Here we turn to 13 crystals of space group P-3m1. Their elastic constant C12, elastic constant C13 and density, as calculated with MACE-MPA-0 in MACE, are listed in the table that follows. Whether all of these crystals can be made is not something calculations of this kind reveal, and some exist only on paper.

```
crystal      C12 (GPa)  C13 (GPa)  density (g/cm³)
BaSrMg4Bi4        21.8         22              5.7
Ba2MnSnO6         40.6         18              5.8
In3Te2S           24.8         22              6.2
AlGa2N3          127.8         86              6.2
Ba3Nb2PbO9        63.4         65              6.3
MgHfIn2O6        115.9        127              6.8
TiMnSb2           25.1         55              6.8
LuInCu2O4         67.4         89              6.8
CoCu2Pd3Sn6       84.1         64              8.6
Zr2HfN3          163.6        190              9.3
ZrHfRuN3         246.0        188             10.0
In2AgAu2          61.7         46             11.0
TaMoC2           252.6        310             11.3
```

In most cases, a crystal with a higher elastic constant C12 also has a higher density, though this should be read as a tendency rather than a strict rule. Looking closely, AlGa2N3 and In2AgAu2 do not fit the pattern. The elastic constant C12 is 127.8 GPa for AlGa2N3 and 61.7 GPa for In2AgAu2, while the density is 6.2 g/cm³ for AlGa2N3 and 11.0 g/cm³ for In2AgAu2, so the density of AlGa2N3 is lower. Of the crystals in the table, TaMoC2 has the highest density, 11.3 g/cm³, and BaSrMg4Bi4 the lowest, 5.7 g/cm³.